# Density, elastic constant C44 and elastic constant C13 of crystals of four elements

Values: density, elastic constant C44 and elastic constant C13 of 9 crystals of four elements, obtained from PET-MAD-S 1.6 calculations run in UPET 0.3.1.

```
crystal    structure  density (g/cm³)  C44 (GPa)  C13 (GPa)
NaLiTa2O4      P-3m1             9.31      71.44       41.1
VAlSn2O8         I-4             5.97      19.06      124.6
Cs2Rb2PCl       R-3m             3.04       6.82        7.5
NaSr2AsI2      P-6m2             4.10       4.71       10.5
HfW2MoN4       P-3m1            13.89     252.87      206.4
AlGaIn2N4       P3m1             6.03      62.66       96.9
Al2GaB2P5        R3m             2.96      60.99       47.7
NaLiCo2O4       R-3m             5.09      65.72       64.9
HfNb4C2N3        R3m             9.07     158.70      207.4
```

Broadly, elastic constant C44 and density rise together, so a higher elastic constant C44 usually means a higher density. The trend fails for Al2GaB2P5 against NaSr2AsI2. With the higher elastic constant C44 (60.99 GPa against 4.71 GPa), Al2GaB2P5 has the lower density (2.96 g/cm³ against 4.10 g/cm³).

Of all entries, HfW2MoN4 has the highest density, at 13.89 g/cm³, while Al2GaB2P5 has the lowest, at 2.96 g/cm³. For the 3 crystals that contain nitrogen, the density averages 9.66 g/cm³. For the others it averages 5.08 g/cm³.